Calculated longitudinal speed of sound, density and transverse speed of sound of crystals of two elements

The longitudinal speed of sound, density and transverse speed of sound in this table were calculated for 14 crystals of two elements with PBE. The calculations were run in GPAW 26.7.0.

| crystal | longitudinal speed of sound (km/s) | density (g/cm³) | transverse speed of sound (km/s) |
|---|---|---|---|
| MgAl (WC type) | 6.07 | 2.194 | 3.1 |
| TeSe5 (C2) | 2.18 | 4.910 | 1.3 |
| SnS (rock salt) | 4.33 | 5.021 | 2.5 |
| ZrC (zinc blende) | 6.12 | 5.222 | 2.7 |
| SrGa3 (Cu3Au type) | 3.72 | 5.289 | 2.2 |
| GeSe (R3m) | 3.62 | 5.362 | 2.2 |
| InAs (Pa-3) | 3.74 | 5.875 | 2.1 |
| Ti3Ag (Cu3Au type) | 5.02 | 6.087 | 2.2 |
| WO3 (P6/mmm) | 7.18 | 6.288 | 4.2 |
| HfO2 (P2_1/c) | 5.82 | 9.848 | 3.2 |
| HfO2 (Pca2_1) | 5.89 | 10.216 | 3.3 |
| HfO2 (fluorite) | 6.18 | 10.567 | 3.3 |
| HfN (rock salt) | 5.94 | 13.585 | 3.4 |
| MnPt3 (Cu3Au type) | 4.36 | 17.550 | 2.2 |

Of all entries, TeSe5 has the lowest transverse speed of sound at 1.3 km/s, and WO3 the highest at 4.2 km/s. In general, the transverse speed of sound tends to be higher where the longitudinal speed of sound is higher, though not in every case. For ZrC (longitudinal speed of sound 6.12 km/s, transverse speed of sound 2.7 km/s) and HfO2 (Pca2_1) (longitudinal speed of sound 5.89 km/s, transverse speed of sound 3.3 km/s), the tendency fails: the higher longitudinal speed of sound belongs to ZrC, yet its transverse speed of sound is lower. Likewise, InAs has a higher longitudinal speed of sound than GeSe (3.74 km/s and 3.62 km/s), and yet the transverse speed of sound of InAs, 2.1 km/s, is lower than that of GeSe, 2.2 km/s. The 4 crystals that contain oxygen have a mean transverse speed of sound of 3.5 km/s, and the others one of 2.4 km/s.